Calculated Poisson's ratio, elastic constant C33, shear modulus and elastic constant C13 of crystals that contain aluminium

Calculations with PBE+D3 in CP2K 2026.2 gave the Poisson's ratio, elastic constant C33, shear modulus and elastic constant C13 of 10 crystals that contain aluminium, which are collected in this table. Calculations of this kind did not show whether all of these crystals can be made, and some of them exist only on paper.

```
crystal	structure	Poisson's ratio	C33 (GPa)	shear modulus (GPa)	C13 (GPa)
AlInCu2Te4	I-4	0.330	71.3	20	43.70
AlInBi2	R3m	0.297	70.7	18	22.76
AlIn3SbAs3	P3m1	0.294	105.5	24	27.23
AlBSbN	P-6m2	0.292	31.0	31	6.44
AlTlAsP	P3m1	0.288	126.8	29	30.37
AlIn2AsP2	P3m1	0.285	126.9	32	35.36
AlInAsP	P3m1	0.280	140.0	34	33.63
AlInP2	R3m	0.276	142.2	38	38.49
InAlSb2	R3m	0.272	89.0	25	24.38
AlBSbAs	R3m	0.212	189.4	55	31.51
```

Of the crystals in the table, AlBSbAs had the highest shear modulus, at 55 GPa, and AlInBi2 the lowest, at 18 GPa. The shear modulus tended to follow the elastic constant C33. Crystals whose elastic constant C33 was higher generally showed a higher shear modulus. One counterexample was AlIn3SbAs3, whose elastic constant C33 of 105.5 GPa was higher than that of AlBSbN, at 31.0 GPa. Its shear modulus, 24 GPa, was nevertheless lower than the 31 GPa found for AlBSbN.